For each of 13 films with (110) faces, the ionisation energy, electron affinity and minimum direct gap were calculated with LDA in GPAW and entered in the table below. No relaxation was performed at this stage. The structures had already been relaxed with PBE.

```
crystal        crystal structure                     film  ionisation energy (eV)  electron affinity (eV)  minimum direct gap (eV)
SiC(110)             zinc blende         12.4 Å, H-capped                    5.14                    3.33                     1.83
SnC(110)             zinc blende          9.0 Å, H-capped                    4.69                    2.98                     1.71
GeSnO4(110)               I4_1md                    9.4 Å                    8.25                    6.86                     1.38
Pb5Se3S2(110)               C2/m                    8.2 Å                    4.76                    3.79                     0.98
GaSb(110)            zinc blende                    8.8 Å                    4.77                    4.32                     0.76
PbS(110)               rock salt                   12.7 Å                    4.88                    3.84                     1.04
InAs(110)                      –  11 Å, As at the surface                    4.96                    4.44                     0.52
LiAgF2(110)               Pmn2_1                    8.5 Å                    6.81                    5.17                     1.68
CdTe(110)            zinc blende                   11.7 Å                    5.49                    4.43                     1.06
InCuSe2(110)               I-42d                    4.2 Å                    5.34                    4.16                     1.18
AlAs(110)            zinc blende                   18.2 Å                    5.51                    4.59                     1.50
Sn(110)                  diamond          9.4 Å, H-capped                    4.74                    4.53                     0.21
AlP(110)             zinc blende                    9.7 Å                    5.87                    4.90                     1.25
```

No crystal in the table exceeds GeSnO4(110) in ionisation energy (8.25 eV), and none falls below SnC(110) (4.69 eV). On the whole, the ionisation energy is higher where the electron affinity is larger. A departure from this is found for Sn(110) and SiC(110). Although the electron affinity of Sn(110) is larger (4.53 eV versus 3.33 eV), its ionisation energy is lower (4.74 eV versus 5.14 eV).